## Results for crystals of space group I4/mcm that contain silver: lattice parameter a and formation energy

This table contains lattice parameter a and formation energy of 7 crystals of space group I4/mcm that contain silver, computed at the PET-OMat-S level with UPET.

| crystal | a (Å) | formation energy (eV/atom) |
|---|---|---|
| Co2Ag | 5.8425 | 0.7591 |
| AgSi2 | 6.2493 | 0.5240 |
| Ta2Ag | 6.5146 | 0.4817 |
| CuAgI2 | 7.7095 | 0.1209 |
| AgAuI2 | 7.8609 | 0.1104 |
| Th2Ag | 7.6553 | -0.0758 |
| TlAgI2 | 8.5183 | -0.5572 |

The lattice parameter a ranges from 5.8425 Å for Co2Ag to 8.5183 Å for TlAgI2. In general, the formation energy is lower where the lattice parameter a is larger. An exception is seen for CuAgI2 and Th2Ag: CuAgI2 has the larger lattice parameter a of the two (7.7095 Å against 7.6553 Å), yet its formation energy is higher (0.1209 eV/atom against -0.0758 eV/atom). The 3 crystals that contain iodine have a mean lattice parameter a of 8.0296 Å, against 6.5654 Å for the remaining crystals.